Listed here are 16 crystals that contain carbon together with their effective hole masses, which were computed with LDA using GPAW 26.7.0. The calculations start from structures that had already been relaxed with PBEsol. The mean atomic mass listed in the table is not a result of the calculations but follows directly from the chemical formula.

<table>
<tr><th>crystal</th><th>hole mass (mₑ)</th><th>mean atomic mass (u)</th></tr>
<tr><td>MgCN2 (R-3m)</td><td>1.2</td><td>16</td></tr>
<tr><td>NaCNO (R3m)</td><td>2.4</td><td>16</td></tr>
<tr><td>SiCO4 (P2_1)</td><td>2.5</td><td>17</td></tr>
<tr><td>Si2CO6 (C2)</td><td>2.6</td><td>18</td></tr>
<tr><td>GeC3O8 (C2)</td><td>2.0</td><td>20</td></tr>
<tr><td>SiC (P6_3mc)</td><td>0.6</td><td>20</td></tr>
<tr><td>Mg2CdC3N6 (C2/m)</td><td>1.0</td><td>23</td></tr>
<tr><td>Si4SnC5 (P3m1)</td><td>0.6</td><td>29</td></tr>
<tr><td>Si4SnC5 (Imm2)</td><td>0.6</td><td>29</td></tr>
<tr><td>MgCd2C3N6 (C2/m)</td><td>0.9</td><td>31</td></tr>
<tr><td>AgCNO (R3m)</td><td>1.2</td><td>37</td></tr>
<tr><td>VInC2 (R3m)</td><td>0.7</td><td>47</td></tr>
<tr><td>Ge2SnC3 (Cm)</td><td>0.3</td><td>50</td></tr>
<tr><td>Ge2SnC3 (Cc)</td><td>0.3</td><td>50</td></tr>
<tr><td>HfSiC2 (P6_3mc)</td><td>1.1</td><td>58</td></tr>
<tr><td>Mg4CI4 (I4/mmm)</td><td>0.5</td><td>69</td></tr>
</table>

Among the 5 crystals that contain oxygen, the effective hole mass averages 2.1 mₑ, whereas the others give a mean of 0.7 mₑ. There is a general tendency for the effective hole mass to be smaller in crystals whose mean atomic mass is higher. This is not without exceptions. AgCNO, whose mean atomic mass of 37 u is higher than that of SiC (20 u), has an effective hole mass of 1.2 mₑ, which is larger than the 0.6 mₑ of SiC.